The values of volume per atom and formation energy in this table are calculated, not measured. They come from r2SCAN runs in GPAW for 11 crystals that contain aluminium.

| crystal | structure | volume per atom (Å³) | formation energy (eV/atom) |
|---|---|---|---|
| TaAlS4 | I4_1md | 19.904 | -1.032 |
| Al2PN | Pmc2_1 | 14.787 | -0.971 |
| AlInS3 | R3c | 19.559 | -0.971 |
| Al2PN | R3m | 15.058 | -0.796 |
| Zr4Al3C6 | P6_3/mmc | 12.336 | -0.795 |
| Hf4AlGaPt2 | Pmmm | 18.121 | -0.690 |
| AlB2PN2 | P3m1 | 9.585 | -0.682 |
| Al3Mo3SiGe2 | C2 | 14.692 | -0.319 |
| TaAl5 | P6_322 | 15.978 | -0.188 |
| Al5W | P6_322 | 15.141 | -0.187 |
| Al3In | Cu3Au type | 18.447 | 0.174 |

TaAlS4 has the largest volume per atom in the table, at 19.904 Å³. AlB2PN2 has the smallest, at 9.585 Å³. The volume per atom and the formation energy show no clear relation in this table. Hf4AlGaPt2 and Al3In are close in volume per atom: 18.121 Å³ and 18.447 Å³. In formation energy they are far apart: -0.690 eV/atom and 0.174 eV/atom. Not every crystal here is known to be makeable. Some of them exist only as calculations.